**Computed defect formation energy, gap between filled and empty levels and outward shift of the neighbours for point defects in crystals that contain magnesium**

For 10 point defects in crystals that contain magnesium, the defect formation energy, gap between filled and empty levels and outward shift of the neighbours were calculated with PBEsol using VASP and are given below.

```
crystal      crystal structure                                                                        defect  defect formation energy (eV)  gap between filled and empty levels (eV)  mean outward shift of neighbours (Å)
Mg5ZnO6                   C2/m                                    Mg vacancy (site 1 of 3), cell of 23 atoms                          8.26                                     0.000                                  0.12
MgGeO3                     R-3                                                  Mg vacancy, cell of 39 atoms                          9.09                                     0.020                                  0.09
Mg2SiGeO6                   R3                                    Mg vacancy (site 2 of 2), cell of 39 atoms                          8.74                                     0.000                                  0.08
Mg2HgTe2Se               I-4m2  Hg-on-Mg antisite, +2.4% biaxial strain in the (001) plane, cell of 30 atoms                          1.69                                     0.624                                  0.07
Mg3Cd3Se2S4                 Cm                    Cd-on-Mg antisite (next to 5 S and 1 Se), cell of 36 atoms                          1.81                                     0.436                                  0.05
MgScGaO4                   R3m                                           Sc-on-Mg antisite, cell of 28 atoms                         -0.41                                     0.000                                  0.00
MgZn4O5                   R-3m                                     O vacancy (site 1 of 3), cell of 39 atoms                          5.24                                     0.248                                 -0.03
Mg2SiO4                   Pbam                                     O vacancy (3-fold site), cell of 27 atoms                          6.57                                     2.217                                 -0.04
Mg3CdTeS3                 P3m1                           S vacancy (next to 3 Cd and 1 Mg), cell of 31 atoms                          3.20                                     0.776                                 -0.11
MgIr2O4                 spinel                                                   O vacancy, cell of 27 atoms                          2.70                                     0.540                                 -0.16
```

A larger gap between filled and empty levels mostly goes with a smaller outward shift of the neighbours. The trend does not hold for the Hg-on-Mg antisite in Mg2HgTe2Se and the O vacancy in MgZn4O5. Although the gap between filled and empty levels of the Hg-on-Mg antisite in Mg2HgTe2Se is larger (0.624 eV versus 0.248 eV), its outward shift of the neighbours, 0.07 Å, is larger than that of the O vacancy in MgZn4O5, -0.03 Å. Among these crystals, the outward shift of the neighbours of the Mg vacancy in Mg5ZnO6 is largest, at 0.12 Å. That of the O vacancy in MgIr2O4 is smallest, at -0.16 Å.

Defect energies are referenced to the pure elements as reservoirs for exchanged atoms, and all defects are neutral.